### Crystals that contain arsenic compared by shear modulus and minimum optical phonon frequency

This table holds shear modulus and minimum optical phonon frequency for 17 crystals that contain arsenic. The values come from MACE-MPA-0 calculations in MACE.

| crystal | structure | shear modulus (GPa) | min. optical phonon at Γ (cm⁻¹) |
|---|---|---|---|
| CsNaCd8As6 | Pmmm | 5.8 | -73.68 |
| Cd6Sb3As | R-3m | 5.3 | -47.66 |
| Mg2AsBr | R-3m | 12.9 | -40.84 |
| Al4Sb3As3P4 | R3m | 16.4 | 14.53 |
| In4CdAs4Te | R3m | 17.9 | 22.84 |
| MnAgAsS3 | Cc | 11.4 | 39.32 |
| Al2GaB3As6 | P3m1 | 35.8 | 41.46 |
| Mn4Bi3As | P-6m2 | 26.8 | 53.49 |
| Mg3Si2GeAs6 | P31m | 13.0 | 55.29 |
| AlPtIrAs | Pmn2_1 | 49.1 | 58.15 |
| Al4Sb2AsP | Pm | 30.4 | 64.30 |
| AlB2Sb2As | P3m1 | 40.6 | 66.42 |
| GaNiPdAs | Pmn2_1 | 35.7 | 71.47 |
| ZnSnAsP | I2_12_12_1 | 28.7 | 76.27 |
| Al3SbAsP | Cm | 34.4 | 84.19 |
| PtAs2 | Pa-3 | 71.4 | 98.87 |
| Al4As3P | I-42m | 38.5 | 110.76 |

PtAs2 has the highest shear modulus in the table (71.4 GPa), and Cd6Sb3As has the lowest (5.3 GPa). As a rule, a higher shear modulus goes with a higher minimum optical phonon frequency in this table.

Compare AlPtIrAs and Al3SbAsP: the shear modulus is 49.1 GPa against 34.4 GPa, the minimum optical phonon frequency 58.15 cm⁻¹ against 84.19 cm⁻¹, so AlPtIrAs combines a higher shear modulus with a minimum optical phonon frequency that is lower. Mg2AsBr and Mg3Si2GeAs6 have nearly the same shear modulus (12.9 GPa and 13.0 GPa) but clearly different minimum optical phonon frequency: -40.84 cm⁻¹ against 55.29 cm⁻¹. If a phonon frequency in the table is negative, it is imaginary, and the structure is then not stable in its current form. Some of these crystals exist only on paper, and calculations of this kind cannot show whether all of them can be made.